For 10 crystals of space group R-3m, we calculated the basal-plane product of resistivity and mean free path and density with PBE, using SIESTA 5.4.2. The results are collected in the table.

\begin{tabular}{lrr}
\hline
crystal & basal-plane product of resistivity and mean free path (×10⁻¹⁶ Ω m²) & density (g/cm³) \\
\hline
Ca2N & 22.127 & 2.2 \\
CaSi2 & 48.051 & 2.4 \\
CaGe2 & 76.460 & 4.1 \\
Li3In2 & 15.291 & 4.3 \\
Y2C & 14.796 & 4.6 \\
Ba2N & 22.882 & 4.7 \\
LiAg & 8.440 & 5.8 \\
RuMo & 4.228 & 11.0 \\
RhRu & 3.845 & 12.1 \\
AuPt & 7.504 & 19.4 \\
\hline
\end{tabular}

In most cases, the crystals whose basal-plane product of resistivity and mean free path is larger are those whose density is lower. One exception is CaGe2, whose basal-plane product of resistivity and mean free path of 76.460 ×10⁻¹⁶ Ω m² is larger than the 22.127 ×10⁻¹⁶ Ω m² of Ca2N, whilst its density, 4.1 g/cm³, is higher than 2.2 g/cm³. Comparing Ba2N with Li3In2 gives another case of this kind. Of the two, Ba2N has the larger basal-plane product of resistivity and mean free path (22.882 ×10⁻¹⁶ Ω m², compared with 15.291 ×10⁻¹⁶ Ω m²), yet its density (4.7 g/cm³) is higher than that of Li3In2 (4.3 g/cm³). With 76.460 ×10⁻¹⁶ Ω m², the basal-plane product of resistivity and mean free path of CaGe2 is the largest in this table. The basal-plane product of resistivity and mean free path of RhRu, 3.845 ×10⁻¹⁶ Ω m², is the smallest. Among the crystals in the table, 3 contain calcium. Their mean basal-plane product of resistivity and mean free path is 48.879 ×10⁻¹⁶ Ω m², compared with 10.998 ×10⁻¹⁶ Ω m² for all others.